We calculated the band gap, maximum zone-centre phonon frequency without LO shift, shear modulus and minimum optical phonon frequency of 8 crystals of space group I-4m2 that contain oxygen with r2SCAN, using the unnamed plane-wave code. The results are listed below.

| crystal | band gap (eV) | max. phonon at Γ, no LO shift (cm⁻¹) | shear modulus (GPa) | min. optical phonon at Γ (cm⁻¹) |
|---|---|---|---|---|
| LaTaSi2O8 | 3.4 | 1053 | 73 | 96 |
| LuNbSiGeO8 | 3.3 | 1043 | 97 | 110 |
| HfSi2SnO8 | 3.7 | 1018 | 106 | 145 |
| TiSnO4 | 2.8 | 781 | 51 | 101 |
| ZrGeO4 | 3.7 | 729 | 59 | 155 |
| ZrHfO4 | 4.6 | 637 | 46 | 131 |
| Li2ScInO4 | 3.7 | 589 | 68 | 134 |
| Li2LuInO4 | 3.2 | 540 | 39 | 84 |

The maximum zone-centre phonon frequency without LO shift and the shear modulus tend to rise together: a higher maximum zone-centre phonon frequency without LO shift usually comes with a higher shear modulus. The tendency does not hold for LaTaSi2O8 and HfSi2SnO8. Although LaTaSi2O8 has a higher maximum zone-centre phonon frequency without LO shift (1053 cm⁻¹ against 1018 cm⁻¹), its shear modulus of 73 GPa is lower than the 106 GPa of HfSi2SnO8. Likewise, the shear modulus of TiSnO4 is lower than that of Li2ScInO4 (51 GPa against 68 GPa), even though TiSnO4 has the higher maximum zone-centre phonon frequency without LO shift, 781 cm⁻¹ against 589 cm⁻¹. Of all entries, HfSi2SnO8 has the highest shear modulus (106 GPa) and Li2LuInO4 the lowest shear modulus (39 GPa). For the 3 entries that contain silicon, the mean shear modulus comes to 92 GPa. The other entries average 53 GPa.